# Films that contain silicon: calculated surface energy and mean nearest-neighbour distance

The table below lists the surface energy and mean nearest-neighbour distance of 16 films that contain silicon, which I calculated with PBEsol in GPAW.

| crystal | crystal structure | film | surface energy (J/m²) | mean nearest-neighbour distance (Å) |
|---|---|---|---|---|
| SiC(10-10) | NiAs type | 4.9 Å | 2.90 | 1.9716 |
| WMoSi4(100) | C2/m | 11.7 Å | 2.72 | 2.5522 |
| TiTaSi4(010) | P2/c | 8.6 Å | 2.54 | 2.5431 |
| SiGeO4(100) | Pmn2_1 | 8.4 Å | 2.32 | 1.7621 |
| WSiC2(11-20) | P3m1 | 4.6 Å | 2.24 | 1.8671 |
| TiTaSi2(11-20) | P-6m2 | 7.3 Å | 2.15 | 2.5840 |
| HfTaSi2(11-20) | R-3m | 5.5 Å | 2.14 | 2.5163 |
| SiO2(001) | P4_12_12 | 8.8 Å | 2.03 | 1.6016 |
| Si3GeSnC3(010) | Cm | 10.3 Å | 1.89 | 1.9584 |
| ZrTiSi2Ge2(100) | C2 | 8.7 Å | 1.66 | 2.5755 |
| TiIrSi2(010) | P2_1/m | 4.0 Å | 1.65 | 2.4897 |
| TiSiN2O(010) | Cc | 8.7 Å | 1.59 | 1.7007 |
| Y2AlSi2(100) | Immm | 6.1 Å | 1.58 | 2.6676 |
| HfNiSiGe(100) | Pmn2_1 | 3.9 Å | 1.48 | 2.4149 |
| Y2Si2O7(110) | C2/m | 5.4 Å | 1.14 | 1.7404 |
| SnGeSiC(11-20) | P3m1 | 5.6 Å | 1.07 | 2.0492 |

There is no consistent pattern linking mean nearest-neighbour distance to surface energy among these entries. No crystal in the table exceeds SiC(10-10) in surface energy (2.90 J/m²), and none falls below SnGeSiC(11-20) (1.07 J/m²). SiGeO4(100) and Y2Si2O7(110) have nearly the same mean nearest-neighbour distance (1.7621 Å and 1.7404 Å) but clearly different surface energies (2.32 J/m² and 1.14 J/m²).